Crystals that contain indium: minimum direct gaps

For 13 crystals that contain indium, minimum direct gaps were calculated with SCAN, using GPAW. The table gives the results. The crystal structures were relaxed beforehand with r2SCAN. Mean atomic mass is a property of the formula, not a result of these runs.

| crystal | structure | mean atomic mass (u) | minimum direct gap (eV) |
|---|---|---|---|
| Na2GaInS4 | I-4 | 44.8 | 2.8 |
| Zn2Al3InO8 | Cm | 32.5 | 2.7 |
| GaIn3H12 | R-3m | 26.6 | 2.2 |
| InI | Cmcm | 120.9 | 1.7 |
| Mg2InCuS4 | I-42m | 44.4 | 1.5 |
| Ga2InBN4 | P3m1 | 40.1 | 1.2 |
| Y3Sc2InN6 | Cm | 46.3 | 1.0 |
| AlInAs2 | P-4m2 | 72.9 | 1.0 |
| AlIn2As2P | I-4m2 | 72.9 | 1.0 |
| Al2InSbAs2 | Imm2 | 73.4 | 0.7 |
| In3AsP2 | I-4m2 | 80.2 | 0.5 |
| GaInCu2S4 | I-42m | 55.0 | 0.5 |
| InTe | I4/mcm | 121.2 | 0.3 |

- The minimum direct gap ranges from 0.3 eV for InTe to 2.8 eV for Na2GaInS4.
- The table shows a tendency: a higher mean atomic mass goes mostly with a smaller minimum direct gap.
- The tendency does not always hold. For InI, the mean atomic mass is higher than for GaInCu2S4 (120.9 u against 55.0 u), and still its minimum direct gap is larger (1.7 eV against 0.5 eV).